Listed below are 11 crystals of two elements together with their shortest interatomic distance and width of the top valence band. These values were obtained from PBE+D3(BJ) calculations in the unnamed plane-wave code. The mean atomic mass listed in the table is obtained from the formula and not from the calculations.

| crystal | mean atomic mass (u) | shortest distance (Å) | top valence band width (eV) |
|---|---|---|---|
| WS2 (P6_3/mmc) | 82.7 | 2.41 | 1.86 |
| BaH2 (P-3m1) | 46.4 | 2.50 | 3.01 |
| MoSe2 (2H-MoS2 type) | 84.6 | 2.53 | 1.39 |
| ZrS2 (CdI2 type) | 51.8 | 2.56 | 2.07 |
| SnS2 (P6_3mc) | 60.9 | 2.58 | 0.93 |
| SnS2 (CdI2 type) | 60.9 | 2.58 | 1.57 |
| SnS (Cmcm) | 75.4 | 2.60 | 2.90 |
| MgI2 (CdI2 type) | 92.7 | 2.91 | 1.30 |
| CdI2 (CdI2 type) | 122.1 | 3.00 | 1.18 |
| LaI3 (Cmcm) | 129.9 | 3.18 | 0.88 |
| PbI2 (2H-MoS2 type) | 153.7 | 3.26 | 0.64 |

Of the crystals in the table, BaH2 has the largest width of the top valence band, at 3.01 eV, and PbI2 has the smallest, at 0.64 eV. The data indicate that width of the top valence band and mean atomic mass tend to move in opposite directions. A larger width of the top valence band is mostly accompanied by a lower mean atomic mass. This does not hold for MoSe2 and SnS2 (P6_3mc). The width of the top valence band is 1.39 eV for MoSe2 and 0.93 eV for SnS2 (P6_3mc), whereas the mean atomic mass is 84.6 u for MoSe2 and 60.9 u for SnS2 (P6_3mc), so that the mean atomic mass of MoSe2 is higher. Separating the 4 crystals that contain iodine from the rest gives mean widths of the top valence band of 1.00 eV and 1.96 eV, respectively.